This table holds calculated distance to the site's neighbours, density of states near the Fermi level and change in volume per atom for 11 point defects in crystals that contain hafnium. The method is PBEsol, and the program is VASP.

| crystal | crystal structure | defect | mean distance to neighbours (Å) | DOS within 0.4 eV of the Fermi level (states/eV per atom) | change in volume (%) |
|---|---|---|---|---|---|
| HfMoN2 | P-6m2 | W-doped, cell of 36 atoms | 2.171 | 0.519 | -0.69 |
| Hf4CN3 | Cmmm | Ti-doped, cell of 32 atoms | 2.230 | 0.263 | -0.96 |
| Hf2Ta3NbC6 | P2/m | Mo-doped, cell of 24 atoms | 2.242 | 0.320 | -0.60 |
| Hf2SnC | P6_3/mmc | 12.5% N | 2.256 | 0.345 | -0.61 |
| Hf2Ta2NbC5 | C2/m | B-doped, cell of 30 atoms | 2.271 | 0.284 | 0.58 |
| ZrHf2TiN4 | P2/m | 12.5% O | 2.323 | 0.332 | 0.51 |
| Hf2SiC | Imm2 | 12.5% Sn | 2.373 | 0.618 | 2.23 |
| Hf4BC3 | Pm-3m | F-doped, cell of 32 atoms | 2.395 | 0.196 | -0.05 |
| Hf4N3 | I4/mmm | 6.67% P | 2.413 | 0.434 | 3.11 |
| HfTaB2 | P4/mmm | Si-doped, cell of 32 atoms | 2.458 | 0.325 | 2.21 |
| ZrHf | WC type | Nb-doped, −3% biaxial strain in the (0001) plane, cell of 36 atoms | 3.071 | 1.142 | -0.28 |

Crystals with a larger distance to the site's neighbours mostly have a larger change in volume per atom as well. Compare Nb-doped ZrHf with Hf2SiC with 12.5% Sn. With 3.071 Å, Nb-doped ZrHf has the larger distance to the site's neighbours (against 2.373 Å), yet its change in volume per atom of -0.28 % is smaller than the 2.23 % of Hf2SiC with 12.5% Sn.

F-doped Hf4BC3 and B-doped Hf2Ta2NbC5 are another exception. F-doped Hf4BC3 has the larger distance to the site's neighbours (2.395 Å against 2.271 Å), yet its change in volume per atom is smaller than that of B-doped Hf2Ta2NbC5 (-0.05 % against 0.58 %). The distance to the site's neighbours is largest for Nb-doped ZrHf, at 3.071 Å, and smallest for W-doped HfMoN2, at 2.171 Å.